Results for films with (001) faces: work function and density of states near the Fermi level

Calculations with PBE in Quantum ESPRESSO gave the work function and density of states near the Fermi level of the 12 films with (001) faces listed here. The crystal structures had been relaxed with PBEsol before these calculations.

```
crystal       crystal structure                    film  work function (eV)  DOS within 0.2 eV of the Fermi level (states/eV per atom)
HfN(001)              rock salt                  13.5 Å                 2.3                                                       0.28
Cu(001)                     fcc                   8.9 Å                 4.5                                                       0.28
Ag(001)                       –  8 Å, Ag at the surface                 4.2                                                       0.28
Ta2NbC3(001)             I4/mmm                  13.3 Å                 3.7                                                       0.30
TiIrSi2(001)             P2_1/m                  12.0 Å                 4.9                                                       0.58
ScS(001)              rock salt                  10.3 Å                 2.8                                                       0.64
Fe(001)                     fcc                   3.4 Å                 4.8                                                       0.85
IrO2(001)                rutile                   7.9 Å                 5.0                                                       0.86
TiSi2(001)                 Fddd                   6.4 Å                 3.8                                                       0.88
Ta(001)                     bcc                   6.6 Å                 3.9                                                       1.24
Ni(001)                     fcc                   8.7 Å                 4.9                                                       1.65
Hf2Ag(001)               I4/mmm                   5.9 Å                 3.8                                                       2.08
```

In these results, density of states near the Fermi level and work function did not appear to be related in any clear way.